Density and volume per atom for crystals that contain arsenic

Listed below are 13 crystals that contain arsenic with their density and volume per atom, all calculated with r2SCAN+rVV10 in the unnamed plane-wave code.

| crystal | density (g/cm³) | volume per atom (Å³) |
|---|---|---|
| B2AsN (P-4m2) | 4.83 | 9.50 |
| B4As3N (P-43m) | 5.11 | 11.45 |
| Mn2As2O7 (C2/m) | 4.50 | 12.48 |
| B2AsN (P-6m2) | 3.40 | 13.49 |
| Ga3B2As5 (R3m) | 5.33 | 18.87 |
| SrTiNiAs2 (I-4m2) | 5.71 | 20.02 |
| HfGaAs2F (P-6m2) | 6.84 | 20.24 |
| Al2AsP (R3m) | 3.08 | 21.56 |
| Al2GaAs2P (Cm) | 3.86 | 21.85 |
| Ca3Ag3SbAs2 (P-62m) | 5.98 | 22.08 |
| Ga2InAsP2 (Cc) | 4.81 | 22.50 |
| GaIn5As2P4 (P1) | 5.01 | 25.33 |
| AlIn2As3 (P3m1) | 5.08 | 26.23 |

Here, density and volume per atom show no consistent connection. Mean atomic mass over volume per atom gives the density. For mass in u and volume in Å³, a factor of 1.6605 converts the result to g/cm³. Averaged over the 3 crystals that contain aluminium, the density is 4.01 g/cm³. For the rest, it is 5.15 g/cm³.